Calculated volume per atom and band gap for crystals of space group P-43m

What you see in the table are the volume per atom and band gap of 10 crystals of space group P-43m, calculated with PBEsol using GPAW. Unlike the other columns, the mean atomic mass is fixed by the formula alone.

<table>
<tr><th>crystal</th><th>volume per atom (Å³)</th><th>mean atomic mass (u)</th><th>band gap (eV)</th></tr>
<tr><td>Na5Li3O4</td><td>12.189</td><td>16.6</td><td>2.655</td></tr>
<tr><td>Ag4SO</td><td>20.886</td><td>79.9</td><td>0.799</td></tr>
<tr><td>Zn3HgS4</td><td>20.639</td><td>65.6</td><td>1.272</td></tr>
<tr><td>Nb2Cd3P4</td><td>21.496</td><td>71.9</td><td>0.000</td></tr>
<tr><td>ZrNF</td><td>11.668</td><td>41.4</td><td>2.505</td></tr>
<tr><td>ZnBe3Te4</td><td>23.460</td><td>75.4</td><td>1.817</td></tr>
<tr><td>Al3GaP4</td><td>20.552</td><td>34.3</td><td>1.514</td></tr>
<tr><td>Hg4TeSe3</td><td>30.396</td><td>145.9</td><td>0.000</td></tr>
<tr><td>Ge4Sn3C</td><td>23.626</td><td>82.3</td><td>0.000</td></tr>
<tr><td>Zn4GeBr4</td><td>26.363</td><td>72.6</td><td>0.000</td></tr>
</table>

Roughly speaking, the crystals that have the higher mean atomic mass are also the ones with the larger volume per atom, though there are exceptions. Not every pair fits. For Ag4SO the mean atomic mass is 79.9 u and for Zn4GeBr4 it is 72.6 u, so Ag4SO is ahead there. Its volume per atom, however, is smaller: 20.886 Å³ for Ag4SO, 26.363 Å³ for Zn4GeBr4. Of all the crystals here, Hg4TeSe3 has the largest volume per atom, at 30.396 Å³, and ZrNF has the smallest, at 11.668 Å³.